# Point defects in crystals that contain copper, calculated defect formation energy and density of states near the Fermi level

Calculations with PBE in VASP 6.6.1 were carried out for 17 point defects in crystals that contain copper. The table lists the resulting defect formation energy and density of states near the Fermi level.

```
crystal     crystal structure                                                                          defect  defect formation energy (eV)  DOS within 0.4 eV of the Fermi level (states/eV per atom)
La2CuO4                  Cmce                                                    La vacancy, cell of 27 atoms                          8.58                                                       0.32
Al5Cu3                   Pmm2                               Al-on-Cu antisite (site 1 of 2), cell of 32 atoms                          0.53                                                       0.34
Al3CuPt                  P3m1                     Cu-on-Al antisite (next to 3 Cu and 3 Pt), cell of 30 atoms                          0.48                                                       0.22
Cu2AuSn                  Amm2                                                    Au vacancy, cell of 31 atoms                          0.21                                                       0.32
TiCu                  WC type                                                    Cu vacancy, cell of 35 atoms                          1.08                                                       1.03
Al5CuWMo               P4/mmm                                             Mo-on-Cu antisite, cell of 32 atoms                          1.54                                                       0.37
YCu4Au                  F-43m                                             Au-on-Cu antisite, cell of 24 atoms                         -0.32                                                       0.48
Cu6SeS5                  P3m1                                       S vacancy (site 1 of 5), cell of 35 atoms                          1.35                                                       0.41
Cu                        fcc                                                    Cu vacancy, cell of 26 atoms                          0.95                                                       0.28
CuAu7                   Fm-3m                                    Au vacancy (next to 12 Au), cell of 31 atoms                          0.25                                                       0.29
Cu3AgPt                   R3m                                             Ag-on-Pt antisite, cell of 35 atoms                          0.62                                                       0.35
Al2Cu                  I4/mcm                                             Cu-on-Al antisite, cell of 24 atoms                          0.94                                                       0.37
Fe2Ni2CuAu                 Pm         Cu-on-Ni antisite (next to 2 Au, 1 Cu, 3 Fe and 6 Ni), cell of 36 atoms                          0.19                                                       0.88
Mg2Cu3Au                 R-3m  Au-on-Cu antisite, −0.75% biaxial strain in the (0001) plane, cell of 24 atoms                         -0.22                                                       0.38
Al7Cu                    R-3m                                             Al-on-Cu antisite, cell of 32 atoms                          0.04                                                       0.36
Al4CuIrRu2               Pmmm                            Al vacancy (next to 4 Cu and 4 Ru), cell of 31 atoms                          2.29                                                       0.28
LiZrNbCu                 Pmm2         Nb-on-Li antisite (next to 2 Cu, 2 Li, 6 Nb and 1 Zr), cell of 32 atoms                          0.33                                                       0.86
```

The upper end of the density of states near the Fermi level range was 1.03 states/eV per atom, for the Cu vacancy in TiCu. The lower end was 0.22 states/eV per atom, for the Cu-on-Al antisite in Al3CuPt. The data showed no consistent trend between the density of states near the Fermi level and the defect formation energy. Only neutral defects were considered. The energies given assumed that atoms were exchanged with the pure elements.